For 12 crystals of two elements, we calculated the density of states near the Fermi level, minimum optical phonon frequency and mean nearest-neighbour distance with PBE+D3(BJ), using CP2K. The results are collected in the table below.

```
crystal   structure  DOS within 0.2 eV of the Fermi level (states/eV per atom)  min. optical phonon at Γ (cm⁻¹)  mean nearest-neighbour distance (Å)
HgBr       I4_1/amd                                                      0.686                          -103.30                                 2.85
Ba3Si      P6_3/mcm                                                      1.202                            25.71                                 3.22
Ge3Pb          P3m1                                                      0.167                            30.41                                 2.56
Ag2Pb3        P-3m1                                                      0.466                            42.53                                 3.03
In3Ag2        P-3m1                                                      0.389                            49.96                                 2.87
LaPb3    Cu3Au type                                                      0.620                            58.28                                 3.48
SrAl4        I4/mmm                                                      0.229                            67.10                                 2.77
InSn      NiAs type                                                      0.511                            73.21                                 3.09
SnO          P4/nmm                                                      0.043                           103.23                                 2.27
Ag3Au    Cu3Au type                                                      0.258                           107.72                                 2.88
LaB6          Pm-3m                                                      0.119                           187.74                                 1.85
LaC2         I4/mmm                                                      0.300                           289.60                                 1.74
```

The density of states near the Fermi level ranges from 0.043 states/eV per atom for SnO to 1.202 states/eV per atom for Ba3Si. Broadly, where the density of states near the Fermi level is higher, the mean nearest-neighbour distance is larger too. HgBr and Ag2Pb3 run against this pattern. HgBr has the higher density of states near the Fermi level (0.686 states/eV per atom vs. 0.466 states/eV per atom), and still its mean nearest-neighbour distance, 2.85 Å, is smaller than the 3.03 Å found for Ag2Pb3.

The phonon frequencies in the table follow the usual convention, with imaginary frequencies given a negative sign. A structure with such a frequency is not stable in this form.